The electron affinity and surface energy of the 17 films that contain nitrogen in the following table are calculated values, obtained with r2SCAN as implemented in the unnamed plane-wave code.

```
crystal          crystal structure    film  electron affinity (eV)  surface energy (J/m²)
Ge3N4(0001)                 P6_3/m   6.2 Å                     4.9                    2.2
InN(10-10)                wurtzite   9.3 Å                     4.7                    1.4
Ga3AsN2(110)                Cmc2_1  10.3 Å                     4.1                    0.9
GaN(110)               zinc blende  11.1 Å                     4.0                    2.0
ScInN2(110)                 P4/mmm   6.8 Å                     3.7                    1.1
Al3InN4(11-20)                P3m1   8.0 Å                     3.7                    1.9
GaInAsN(11-20)                 R3m   3.8 Å                     3.6                    0.6
AlBPN(11-20)                  P3m1   9.5 Å                     3.2                    1.4
GaAlN2(11-20)                 P3m1   9.5 Å                     3.2                    2.2
CaPdBN(100)                 P4/nmm   9.3 Å                     3.0                    1.3
YScInN3(11-20)                P3m1   5.0 Å                     2.9                    2.4
Y2Sc3AlN6(010)                C2/m   4.9 Å                     2.7                    2.8
AlN(10-10)                wurtzite  16.3 Å                     2.5                    2.4
ScAlGaN3(11-20)               P3m1   8.1 Å                     2.5                    1.7
Sc4AlN5(010)                  Immm   4.4 Å                     2.4                    1.2
Sc4AlInN6(010)                C2/m   9.4 Å                     2.3                    2.7
Lu2YN3(010)                   Immm   4.8 Å                     2.0                    1.2
```

No consistent pattern links the surface energy to the electron affinity among the crystals listed. At one end of the range stands Y2Sc3AlN6(010), whose surface energy of 2.8 J/m² is the highest in the table, and at the other end GaInAsN(11-20), with 0.6 J/m². Taken separately, the 8 crystals that contain aluminium average 2.0 J/m² in surface energy, and the rest average 1.5 J/m².